Listed below are 14 crystals of space group Pm that contain oxygen together with their band gap and formation energy. Each value comes from a calculation with PBE in the unnamed code.

\begin{tabular}{lrr}
\hline
crystal & band gap (eV) & formation energy (eV/atom) \\
\hline
BaSrTi2O6 & 2.307 & -3.118 \\
ZrHfSiGeO8 & 3.791 & -2.661 \\
Ta2NbVO10 & 1.457 & -2.636 \\
TaVO5 & 0.789 & -2.470 \\
Ta2NbAsO10 & 0.174 & -2.245 \\
Ta2NbBiO10 & 0.000 & -2.207 \\
NbCr3O8 & 0.000 & -2.079 \\
HfSn3O8 & 2.213 & -1.885 \\
MgZn3O4 & 1.270 & -1.724 \\
MgZn3Sn2O8 & 1.341 & -1.648 \\
Cr3TeO8 & 0.000 & -1.532 \\
CdNi3Ge4O8 & 0.000 & -0.779 \\
In2Ag5AuO4 & 0.000 & -0.180 \\
In2AgAu5O4 & 0.000 & -0.119 \\
\hline
\end{tabular}

- The formation energy of ZrHfSiGeO8 (−2.661 eV/atom) is close to that of Ta2NbVO10 (−2.636 eV/atom), but the band gap is clearly different, at 3.791 eV against 1.457 eV.
- The formation energy and the band gap mostly move in opposite directions. A crystal with a higher formation energy usually has a smaller band gap.
- Comparing HfSn3O8 with TaVO5 shows an exception. The formation energy of HfSn3O8 is higher (−1.885 eV/atom against −2.470 eV/atom), while its band gap is larger (2.213 eV against 0.789 eV).

Not all of these crystals are known to be makeable. Some exist only on paper, and calculations of this kind do not settle the question.